Crystals of two elements: volume per atom, minimum optical phonon frequency and maximum zone-centre phonon frequency without LO shift

The table below lists the volume per atom, minimum optical phonon frequency and maximum zone-centre phonon frequency without LO shift of 9 crystals of two elements. All values were calculated with r2SCAN+rVV10 in VASP.

```
crystal,structure,volume per atom (Å³),min. optical phonon at Γ (cm⁻¹),"max. phonon at Γ, no LO shift (cm⁻¹)"
CoSi2,fluorite,12.5,344.02,354.62
NiSi2,fluorite,12.9,323.12,337.33
VS2,CdI2 type,17.1,229.51,448.99
SnO,Pmn2_1,18.9,102.19,519.13
CuCl2,C2/m,21.1,99.16,303.79
SiTe2,CdI2 type,28.1,82.32,327.92
SnSe,Pnma,27.2,33.01,193.36
ReTe2,P6_3/mmc,26.4,21.05,225.01
SnSe,Cmcm,26.4,-63.14,171.00
```

Crystals with a larger volume per atom tended to have a lower minimum optical phonon frequency. This did not hold for SiTe2 and SnSe (Cmcm). The volume per atom of SiTe2 was larger, 28.1 Å³ against 26.4 Å³, yet its minimum optical phonon frequency was higher, 82.32 cm⁻¹ against −63.14 cm⁻¹. We reported imaginary phonon frequencies as negative numbers in the table. Where one appeared, the structure was not stable in this form.